I computed the band gaps for 16 crystals that contain tellurium with r2SCAN, using VASP, and collect the results in the following table. The geometries come from a prior relaxation with PBE. I did not calculate the mean atomic mass. It is fixed by the chemical formula alone.

| crystal | structure | mean atomic mass (u) | band gap (eV) |
|---|---|---|---|
| MgCdTe2 | P3m1 | 98.0 | 1.78 |
| Zn7CdTe8 | R3m | 99.4 | 1.34 |
| CaMnTe2 | C2/m | 87.6 | 1.29 |
| Pb3Te2Se | P-3m1 | 159.3 | 0.97 |
| NbBiTe5 | Pm | 134.3 | 0.69 |
| MoTe2O9 | Cmmm | 41.3 | 0.56 |
| Ge2TeSe | R-3m | 88.0 | 0.39 |
| NaCrTe2 | R-3m | 82.5 | 0.23 |
| NaLiTe2 | P6_3/mmc | 71.3 | 0.20 |
| Ti4TeO3 | P-6m2 | 45.9 | 0.00 |
| GeSnSb2Te5 | Cm | 119.2 | 0.00 |
| CdHgTeSe | Pmm2 | 129.9 | 0.00 |
| NiTe2 | CdI2 type | 104.6 | 0.00 |
| GeSb2Te4 | I-4m2 | 118.1 | 0.00 |
| Mn2ZnTe3 | P-3m1 | 93.0 | 0.00 |
| ScNbTe2 | P-3m1 | 98.3 | 0.00 |

In this table I find no clear relation between the mean atomic mass and the band gap. Split into two groups, the table gives a mean band gap of 1.04 eV for the 3 crystals that contain cadmium and 0.33 eV for all others. The mean atomic mass is nearly the same for Zn7CdTe8 and ScNbTe2 (99.4 u and 98.3 u), yet their band gaps differ clearly: 1.34 eV and 0.00 eV.